Ionisation energy and mean nearest-neighbour distance in a set of films that contain carbon

For 16 films that contain carbon, the ionisation energy and mean nearest-neighbour distance were calculated with PBEsol, using GPAW, and are listed in the table.

```
crystal            crystal structure                    film  ionisation energy (eV)  mean nearest-neighbour distance (Å)
K2PtC2(11-20)                  P-3m1                   5.1 Å                   1.418                                 2.00
Sr2Li2TeC(100)                Pmn2_1                   4.1 Å                   2.238                                 2.41
TiC(110)                 zinc blende                   8.3 Å                   3.472                                 1.98
Ga2InTl3C3(10-10)              P-62m                   5.3 Å                   3.667                                 2.26
ZrSiC2(11-20)                    R3m                   8.2 Å                   3.739                                 1.94
SnC(001)                        Pnnm                   3.5 Å                   4.237                                 1.75
VGaC2(11-20)                  P6_3mc                   8.2 Å                   4.481                                 1.88
Si3C(11-20)                     P3m1                   8.4 Å                   4.649                                 1.99
Al2TeC(11-20)                    R3m                   7.3 Å                   4.717                                 2.09
Ge5C3(010)                        Cm                   5.0 Å                   4.778                                 1.88
Si5C3(010)                        Cm                   6.4 Å                   4.793                                 1.79
Al2CS(11-20)                     R3m                   6.9 Å                   4.902                                 2.00
Se2C5O8(0001)                      –  8 Å, Se at the surface                   5.038                                 1.43
SiC(100)                        Ama2                   8.6 Å                   5.038                                 1.73
Pt2GeCO2(010)                     Pc                  10.8 Å                   6.192                                 1.66
CO2(0001)                     P3_121                   6.1 Å                   9.183                                 1.32
```

In most cases, a crystal whose ionisation energy is higher has a smaller mean nearest-neighbour distance. The trend does not hold for Al2CS(11-20) and SnC(001). Although Al2CS(11-20) has a higher ionisation energy (4.902 eV versus 4.237 eV), its mean nearest-neighbour distance is larger, at 2.00 Å compared with 1.75 Å. The 3 crystals that contain oxygen have a mean ionisation energy of 6.804 eV, while the others have a mean of 4.010 eV.